## Calculated density and mean nearest-neighbour distance for crystals of space group C2 that contain sulfur

We use VASP with HSE06 to calculate the density and mean nearest-neighbour distance of 11 crystals of space group C2 that contain sulfur. The table shows the results.

| crystal | density (g/cm³) | mean nearest-neighbour distance (Å) |
|---|---|---|
| ZnCdCu4Sn2S8 | 4.6 | 2.36 |
| Ga2Cu2Te3S | 5.6 | 2.43 |
| In2Cu2TeS3 | 5.1 | 2.42 |
| MgCu2GeSe2S2 | 4.4 | 2.32 |
| Zn2Cu4SiGeS8 | 4.1 | 2.24 |
| Ga2Au2TeS3 | 6.6 | 2.37 |
| CaCu2GeSe2S2 | 4.3 | 2.35 |
| Al2Ag2SO3 | 4.9 | 1.99 |
| Cu2GePbSe2S2 | 5.7 | 2.37 |
| BeAg2SiS4 | 4.0 | 2.17 |
| CdCu2SnSe2S2 | 5.2 | 2.40 |

Ga2Au2TeS3 has the highest density in the table (6.6 g/cm³), and BeAg2SiS4 has the lowest density (4.0 g/cm³). As a rule, the table shows a higher density for crystals whose mean nearest-neighbour distance is larger. Compared with Al2Ag2SO3, CaCu2GeSe2S2 goes against the trend. It has a larger mean nearest-neighbour distance, 2.35 Å instead of 1.99 Å, and still its density of 4.3 g/cm³ is lower than the 4.9 g/cm³ of Al2Ag2SO3. With a mean nearest-neighbour distance of 2.36 Å for ZnCdCu4Sn2S8 and 2.37 Å for Ga2Au2TeS3, the two crystals are almost equal in this respect, yet the density is 4.6 g/cm³ for ZnCdCu4Sn2S8 and 6.6 g/cm³ for Ga2Au2TeS3. For the density, we find a mean of 5.8 g/cm³ among the 3 crystals that contain tellurium and a mean of 4.7 g/cm³ among the others. These calculations cannot tell whether every crystal here can actually be made. Some exist only on paper.